# Mean nearest-neighbour distance and band gap of films that contain oxygen

Below are 20 films that contain oxygen with their mean nearest-neighbour distance and band gap. We computed them with PBE, using VASP.

| crystal | crystal structure | film | mean nearest-neighbour distance (Å) | band gap (eV) |
|---|---|---|---|---|
| Mg3ZnO4(100) | I4/mmm | 10.7 Å | 2.1156 | 2.27 |
| Sr2MnO4(001) | I4/mmm | 12.5 Å | 2.1107 | 0.00 |
| BaHfO2(11-20) | R3m | 3.7 Å | 2.0981 | 0.00 |
| SnO2(100) | rutile | 12.1 Å | 2.0658 | 1.34 |
| ZrHfO4(110) | I4_1/a | 5.4 Å | 2.0639 | 2.88 |
| Ir5Se2O8(100) | – | 11 Å, Se at the surface | 2.0292 | 0.00 |
| Sr2TiSnO6(100) | I4/m | 5.7 Å | 2.0259 | 2.94 |
| SrSb2O6(11-20) | P-31m | 8.1 Å | 2.0212 | 1.85 |
| Au2O3(010) | Fdd2 | 9.7 Å | 1.9901 | 0.21 |
| LiAuO(100) | I4/mmm | 9.2 Å | 1.9849 | 0.00 |
| LaNbO4(001) | I4_1/a | 11.7 Å | 1.9641 | 3.90 |
| ScGaO3(11-20) | R-3 | 10.4 Å | 1.9614 | 3.06 |
| TiTaO4(010) | Cmmm | 6.8 Å | 1.9560 | 0.00 |
| MgPtO2(11-20) | R-3m | 4.5 Å | 1.9521 | 0.00 |
| MgTiO3(001) | C2/m | 5.9 Å | 1.9069 | 3.42 |
| TiWO4(100) | Cmmm | 6.7 Å | 1.8944 | 0.00 |
| ZnTeO4(100) | Pnma | 4.9 Å | 1.8919 | 0.00 |
| NbVO4(100) | I-4m2 | 5.8 Å | 1.8915 | 0.00 |
| TiO2(100) | C2/m | 17.6 Å | 1.8559 | 2.73 |
| ZrSiO4(110) | I4_1/amd | 4.7 Å | 1.7388 | 3.89 |

The band gap and the mean nearest-neighbour distance show no clear relation in this table.